Calculated entropy at 298 K and volume per atom of 9 crystals that contain lead are collected in the table. All values were obtained with PET-OMAD-S in UPET 0.3.1.

| crystal | entropy at 298 K (J/(K·mol of atoms)) | volume per atom (Å³) |
|---|---|---|
| Ge3PbO8 (Immm) | 17.9 | 10.584 |
| BaMo2PbO8 (I-4) | 26.6 | 15.579 |
| BaPb3F8 (Pm-3m) | 37.5 | 17.698 |
| PbClF (P4/nmm) | 40.0 | 19.859 |
| Na2CdPb (F-43m) | 47.8 | 24.774 |
| LaPbS2 (P4/mmm) | 41.3 | 25.123 |
| CaPb3 (Cu3Au type) | 53.0 | 28.746 |
| SnPb3 (Cu3Au type) | 62.2 | 29.105 |
| SrPb3Te4 (Pm-3m) | 53.7 | 34.216 |

A higher entropy at 298 K is, in most cases, accompanied by a larger volume per atom. Compared with LaPbS2, Na2CdPb has a higher entropy at 298 K (47.8 J/(K·mol of atoms) against 41.3 J/(K·mol of atoms)) but a smaller volume per atom (24.774 Å³ against 25.123 Å³), contrary to the trend. The volume per atom is largest for SrPb3Te4 (34.216 Å³) and smallest for Ge3PbO8 (10.584 Å³).